Crystals that contain barium, band gaps

Here are calculated band gaps for 8 crystals that contain barium. The calculations were done with PBEsol in Quantum ESPRESSO. Structure relaxation was done earlier with PBE, and I kept those structures here. Mean atomic masses are not from the calculations but from the formulas.

```
crystal    structure  band gap (eV)  mean atomic mass (u)
Ba2ZrHfO6     P4/mmm          3.202                 64.04
Ba2TaGaO6     P4/mmm          1.213                 62.13
Ba2TaAlO6     P4/mmm          0.909                 57.86
Ba2TaInO6     P4/mmm          0.846                 66.64
Ba2CrNiO6     P4/mmm          0.000                 48.13
BaSi            Cmcm          0.000                 82.71
Ba2CoMoO6      Fm-3m          0.000                 52.55
BaNi2SiPb       I4mm          0.000                 98.00
```

In the series Ba2TaAlO6 0.909 eV, Ba2TaGaO6 1.213 eV, Ba2TaInO6 0.846 eV, only one element changes, moving down its group, but the band gap neither rises nor falls all the way. Band gap does not follow mean atomic mass in any obvious way in these data.